For 11 crystals that contain aluminium, the shear modulus and volume per atom given here were calculated with PET-OMat-S, using UPET.

```
crystal        structure  shear modulus (GPa)  volume per atom (Å³)
Al8Sn3C3            C2/m                22.94                17.977
Al8CoNi4Rh          P2/m                87.37                13.462
TiNbAl12W2        I4/mmm                79.41                15.529
AlGaTeS2            Pmm2                18.69                26.636
Zr2HfAl3Ni3         Amm2                58.59                15.881
Al2FeRh          Heusler               102.83                12.646
AlGaIn2Sb4          P3m1                20.74                33.312
Al4SbAs3           Pm-3m                28.18                20.150
LaAl           CsCl type                29.99                27.484
VAl3O6                R3               113.64                 9.254
AlNi2Cu2IrMo2       Pmmm                67.54                13.241
```

Of all entries, AlGaTeS2 has the lowest shear modulus at 18.69 GPa, and VAl3O6 the highest at 113.64 GPa. Taken as a whole, the table shows a tendency for the volume per atom to be smaller in crystals whose shear modulus is higher. For LaAl (shear modulus 29.99 GPa, volume per atom 27.484 Å³) and Al8Sn3C3 (shear modulus 22.94 GPa, volume per atom 17.977 Å³), the tendency fails: the higher shear modulus belongs to LaAl, yet its volume per atom is larger.